**Basal-plane Drude plasma energy, minimum optical phonon frequency and basal-plane product of resistivity and mean free path of crystals of space group I4_1/amd**

This entry recorded the basal-plane Drude plasma energy, minimum optical phonon frequency and basal-plane product of resistivity and mean free path of 6 crystals of space group I4_1/amd. All values were calculated at the r2SCAN level with the unnamed code.

| crystal | basal-plane Drude plasma energy (eV) | min. optical phonon at Γ (cm⁻¹) | basal-plane product of resistivity and mean free path (×10⁻¹⁶ Ω m²) |
|---|---|---|---|
| SrSi2 | 3.894 | 124.66 | 21.98 |
| LaGe2 | 3.941 | 59.45 | 20.77 |
| CaSi2 | 4.473 | 127.85 | 19.32 |
| LaGa2 | 3.900 | 57.31 | 16.60 |
| LaSi2 | 5.037 | 106.76 | 14.14 |
| Sn | 9.310 | 48.75 | 8.23 |

The table showed a tendency for crystals of larger basal-plane product of resistivity and mean free path to have a lower basal-plane Drude plasma energy. The tendency did not hold for LaGe2 and LaGa2. With a larger basal-plane product of resistivity and mean free path (20.77 ×10⁻¹⁶ Ω m² against 16.60 ×10⁻¹⁶ Ω m²), LaGe2 nevertheless had the higher basal-plane Drude plasma energy of the two (3.941 eV against 3.900 eV). Of the crystals listed, SrSi2 had the largest basal-plane product of resistivity and mean free path, 21.98 ×10⁻¹⁶ Ω m², and Sn had the smallest basal-plane product of resistivity and mean free path, 8.23 ×10⁻¹⁶ Ω m².